## Calculated shear modulus, minimum optical phonon frequency, elastic constant C11 and elastic constant C12 of crystals of two elements

For this exercise I calculated the shear modulus, minimum optical phonon frequency, elastic constant C11 and elastic constant C12 of 12 crystals of two elements with optB88-vdW, running VASP, and collected the results in the table below.

| crystal | shear modulus (GPa) | min. optical phonon at Γ (cm⁻¹) | C11 (GPa) | C12 (GPa) |
|---|---|---|---|---|
| InMo3 (P4/mmm) | 67.2 | 110.4 | 231.4 | 151.7 |
| NbMo2 (I4/mmm) | 95.6 | 183.4 | 409.2 | 148.2 |
| TiNi3 (Cu3Au type) | 89.6 | 189.2 | 286.9 | 148.1 |
| CoSi2 (fluorite) | 61.3 | 314.4 | 225.3 | 142.6 |
| TiCu3 (Cu3Au type) | 24.6 | 118.8 | 134.8 | 119.8 |
| Al3Co2 (P-3m1) | 77.5 | 192.9 | 239.9 | 99.1 |
| SiC (wurtzite) | 188.2 | 261.0 | 497.0 | 97.8 |
| Zn3Pt (P-6m2) | 29.1 | 64.0 | 131.7 | 79.6 |
| SiGe (wurtzite) | 55.8 | 67.6 | 157.6 | 39.1 |
| SiSn (wurtzite) | 36.3 | 46.2 | 109.7 | 33.4 |
| Li2O (antifluorite) | 70.8 | 440.0 | 205.1 | 21.2 |
| Se2C (rutile) | 1.9 | 30.7 | 7.0 | 5.9 |

Of all entries, Li2O has the highest minimum optical phonon frequency, at 440.0 cm⁻¹, and Se2C the lowest, at 30.7 cm⁻¹. I see a tendency for elastic constant C11 and minimum optical phonon frequency to go up together, with some exceptions. Among the exceptions I count NbMo2 and Li2O. Here the crystal with the higher elastic constant C11, NbMo2 (409.2 GPa against 205.1 GPa), has the lower minimum optical phonon frequency (183.4 cm⁻¹ against 440.0 cm⁻¹).